### Calculated shear modulus, Debye temperature, mean nearest-neighbour distance and longitudinal speed of sound of crystals of space group Im-3m

Each row of the table corresponds to one of 7 crystals of space group Im-3m and gives its shear modulus, Debye temperature, mean nearest-neighbour distance and longitudinal speed of sound. The values were calculated with PBE using VASP.

| crystal | shear modulus (GPa) | elastic Debye temperature (K) | mean nearest-neighbour distance (Å) | longitudinal speed of sound (km/s) |
|---|---|---|---|---|
| Al4Co3Rh | 106.94 | 578.11 | 2.508 | 7.01 |
| Al4RhIr3 | 103.03 | 408.21 | 2.609 | 5.48 |
| Ba4TiSn3O12 | 91.86 | 505.00 | 2.227 | 6.29 |
| Sc4AlRu3 | 56.77 | 391.45 | 2.816 | 5.73 |
| Sc4Al3Ru | 55.53 | 462.78 | 2.891 | 6.45 |
| Cs4IBr3 | 6.24 | 114.22 | 3.875 | 2.18 |
| Cs4I3Br | 5.70 | 105.37 | 3.993 | 2.07 |

The mean nearest-neighbour distance ranges from 2.227 Å for Ba4TiSn3O12 up to 3.993 Å for Cs4I3Br. The mean nearest-neighbour distances and shear moduli in the table broadly move in opposite directions, so that a crystal with a larger mean nearest-neighbour distance usually has a lower shear modulus. One departure from this trend is Al4Co3Rh: its mean nearest-neighbour distance of 2.508 Å is larger than that of Ba4TiSn3O12 (2.227 Å), yet its shear modulus, 106.94 GPa, is higher than the 91.86 GPa of Ba4TiSn3O12.